# Computed values for crystals of space group R3m that contain arsenic: volume per atom, density and formation energy

I calculated the volume per atom, density and formation energy of 11 crystals of space group R3m that contain arsenic with MACE-MPA-0+D3(BJ), using MACE 0.3.16, and put the results in the table below. The mean atomic mass column comes straight from the chemical formula, not from the calculations.

| crystal | volume per atom (Å³) | mean atomic mass (u) | density (g/cm³) | formation energy (eV/atom) |
|---|---|---|---|---|
| Ca3AsPO8 | 12.2 | 27 | 3.719 | −2.806 |
| Al4SbAsP2 | 22.5 | 46 | 3.376 | −0.375 |
| Al5SbAs4 | 23.8 | 56 | 3.890 | −0.339 |
| Ga5Sb2As3 | 25.1 | 82 | 5.400 | −0.202 |
| GaIn4As5 | 27.6 | 90 | 5.432 | −0.191 |
| BiAsTe2S | 28.8 | 114 | 6.594 | −0.176 |
| SbAsTe2Se | 27.8 | 106 | 6.336 | −0.132 |
| In5SbAs2P2 | 28.6 | 91 | 5.265 | −0.128 |
| In4SbAsP2 | 28.6 | 90 | 5.211 | −0.113 |
| In5Sb2As3 | 31.1 | 104 | 5.561 | −0.103 |
| Ga3B2SbAs4 | 19.7 | 65 | 5.499 | 0.082 |

- The density and the mean atomic mass follow each other fairly well: a higher density mostly means a higher mean atomic mass, with some exceptions.
- One case that doesn't fit is Ga3B2SbAs4 compared with In5SbAs2P2. The density of Ga3B2SbAs4 is 5.499 g/cm³ and that of In5SbAs2P2 is 5.265 g/cm³, but the mean atomic mass of Ga3B2SbAs4 (65 u) is lower than the 91 u of In5SbAs2P2.
- The density of In5SbAs2P2 is lower than that of Ga3B2SbAs4 despite its heavier atoms, simply because the volume per atom of In5SbAs2P2 is 28.6 Å³, against 19.7 Å³ for Ga3B2SbAs4.